We start with 8 films with (11-20) faces. Their work function, density of states near the Fermi level and surface energy were calculated with PBE in Quantum ESPRESSO, and the table shows the results.

| crystal | crystal structure | film | work function (eV) | DOS within 0.2 eV of the Fermi level (states/eV per atom) | surface energy (J/m²) |
|---|---|---|---|---|---|
| AlCu(11-20) | R-3m | 5.6 Å | 4.016 | 0.4 | 1.1 |
| VMoN2(11-20) | P-6m2 | 7.1 Å | 4.332 | 0.6 | 2.5 |
| Al3Ni(11-20) | R-3m | 4.3 Å | 4.383 | 0.7 | 1.3 |
| W6Mo(11-20) | R-3 | 11.9 Å | 4.403 | 0.7 | 3.6 |
| MoN(11-20) | WC type | 7.2 Å | 4.327 | 0.7 | 1.9 |
| VN(11-20) | WC type | 5.5 Å | 4.080 | 0.8 | 3.2 |
| NaCuAs(11-20) | P6_3/mmc | 4.1 Å | 4.567 | 0.9 | 0.6 |
| RuMo(11-20) | R-3m | 6.9 Å | 4.178 | 1.2 | 2.5 |

In this table the density of states near the Fermi level and the work function show no clear relation to each other. Of all the crystals in the table, RuMo(11-20) has the highest density of states near the Fermi level, at 1.2 states/eV per atom, and AlCu(11-20) the lowest density of states near the Fermi level, at 0.4 states/eV per atom.